**Point defects in crystals that contain yttrium: maximum gap near the Fermi level and defect formation energy**

Here are calculated values for 16 point defects in crystals that contain yttrium, covering maximum gap near the Fermi level and defect formation energy, obtained with r2SCAN using VASP.

```json
[
  {"crystal": "YNiSb", "crystal structure": "half-Heusler", "defect": "Ne interstitial, cell of 25 atoms", "max. gap near the Fermi level (eV)": 0.321, "defect formation energy (eV)": 2.04},
  {"crystal": "YSc2N3", "crystal structure": "P2/m", "defect": "N vacancy (site 3 of 4), cell of 23 atoms", "max. gap near the Fermi level (eV)": 0.700, "defect formation energy (eV)": 4.00},
  {"crystal": "YSiTe3", "crystal structure": "–", "defect": "Si vacancy, sheet, cell of 39 atoms", "max. gap near the Fermi level (eV)": 0.780, "defect formation energy (eV)": 3.43},
  {"crystal": "YSc2InN4", "crystal structure": "P2/m", "defect": "Y-on-In antisite, cell of 32 atoms", "max. gap near the Fermi level (eV)": 1.046, "defect formation energy (eV)": -4.05},
  {"crystal": "YAuO2", "crystal structure": "P6_3/mmc", "defect": "O interstitial, cell of 33 atoms", "max. gap near the Fermi level (eV)": 1.106, "defect formation energy (eV)": 0.06},
  {"crystal": "YSc2In2N5", "crystal structure": "R3m", "defect": "Y-on-Sc antisite (site 2 of 2), cell of 30 atoms", "max. gap near the Fermi level (eV)": 1.159, "defect formation energy (eV)": 0.52},
  {"crystal": "YAlGa4N6", "crystal structure": "Cm", "defect": "Ga vacancy (site 2 of 2), cell of 35 atoms", "max. gap near the Fermi level (eV)": 1.294, "defect formation energy (eV)": 7.42},
  {"crystal": "Y2ZnS4", "crystal structure": "spinel", "defect": "Y-on-Zn antisite, cell of 28 atoms", "max. gap near the Fermi level (eV)": 1.624, "defect formation energy (eV)": -2.49},
  {"crystal": "YInO3", "crystal structure": "R32", "defect": "O vacancy (site 2 of 2), cell of 29 atoms", "max. gap near the Fermi level (eV)": 1.670, "defect formation energy (eV)": 4.77},
  {"crystal": "NaYS2", "crystal structure": "R-3m", "defect": "S interstitial, cell of 29 atoms", "max. gap near the Fermi level (eV)": 2.515, "defect formation energy (eV)": 1.68},
  {"crystal": "Y2TaNbO8", "crystal structure": "C2", "defect": "O vacancy (site 1 of 4), cell of 23 atoms", "max. gap near the Fermi level (eV)": 2.665, "defect formation energy (eV)": 6.19},
  {"crystal": "YScSi2O7", "crystal structure": "C2", "defect": "O vacancy (site 2 of 4), cell of 32 atoms", "max. gap near the Fermi level (eV)": 3.219, "defect formation energy (eV)": 6.49},
  {"crystal": "Y2Zr2O7", "crystal structure": "Fd-3m", "defect": "Y vacancy, cell of 43 atoms", "max. gap near the Fermi level (eV)": 3.417, "defect formation energy (eV)": 15.18},
  {"crystal": "LuYTa2O8", "crystal structure": "C2", "defect": "H interstitial, cell of 25 atoms", "max. gap near the Fermi level (eV)": 3.682, "defect formation energy (eV)": 2.24},
  {"crystal": "YScO3", "crystal structure": "P2_1/m", "defect": "Y-on-Sc antisite, cell of 30 atoms", "max. gap near the Fermi level (eV)": 4.533, "defect formation energy (eV)": -0.15},
  {"crystal": "LaY3O6", "crystal structure": "P3m1", "defect": "La-on-Y antisite (site 3 of 3), cell of 30 atoms", "max. gap near the Fermi level (eV)": 4.558, "defect formation energy (eV)": 0.40}
]
```

The maximum gap near the Fermi level spans from 0.321 eV for the Ne interstitial in YNiSb up to 4.558 eV for the La-on-Y antisite in LaY3O6. The defect formation energy does not follow the maximum gap near the Fermi level in any clear way in this set. Taking only the 8 crystals that contain oxygen, the average maximum gap near the Fermi level is 3.106 eV, compared with 1.180 eV for those that do not.

All defects here are neutral, with energies given for atoms exchanged with the pure elements.